For 11 crystals that contain vanadium, the following table gives the density and volume per atom. These values come from calculations with PBE, carried out in VASP. While the other values are calculated, the mean atomic mass simply follows from the chemical formula of each crystal.

| crystal | mean atomic mass (u) | density (g/cm³) | volume per atom (Å³) |
|---|---|---|---|
| NbVTe4 (Cmmm) | 109.04 | 6.79 | 26.68 |
| VBiSe3 (P6_3/mmc) | 99.37 | 7.30 | 22.61 |
| V2W (R-3m) | 95.24 | 10.61 | 14.91 |
| ZrV (R-3m) | 71.08 | 6.37 | 18.54 |
| V3NiMo (Pm-3m) | 61.49 | 5.73 | 17.83 |
| V3Br (I4/mmm) | 58.18 | 6.71 | 14.39 |
| CaV3 (Cu3Au type) | 48.23 | 4.64 | 17.24 |
| V2Si (antifluorite) | 43.32 | 4.68 | 15.37 |
| V3F (R-3m) | 42.96 | 5.43 | 13.13 |
| V2AlC (P6/mmm) | 35.22 | 4.46 | 13.10 |
| VH6 (Pm-3m) | 8.14 | 2.93 | 4.62 |

A general trend links the two properties, in that a higher density usually comes with a higher mean atomic mass. A counterexample is provided by V2W, whose density of 10.61 g/cm³ is higher than the 6.79 g/cm³ of NbVTe4, while its mean atomic mass (95.24 u) is nevertheless lower than the 109.04 u of NbVTe4. Although the atoms of NbVTe4 are heavier than those of V2W, NbVTe4 has the lower density. What decides the matter is the volume per atom, which is 26.68 Å³ for NbVTe4 and 14.91 Å³ for V2W. Because density is the mean atomic mass divided by this volume, the roomier arrangement wins out. Of all the crystals in the table, V2W has the highest density, at 10.61 g/cm³, whereas VH6 has the lowest density, at 2.93 g/cm³.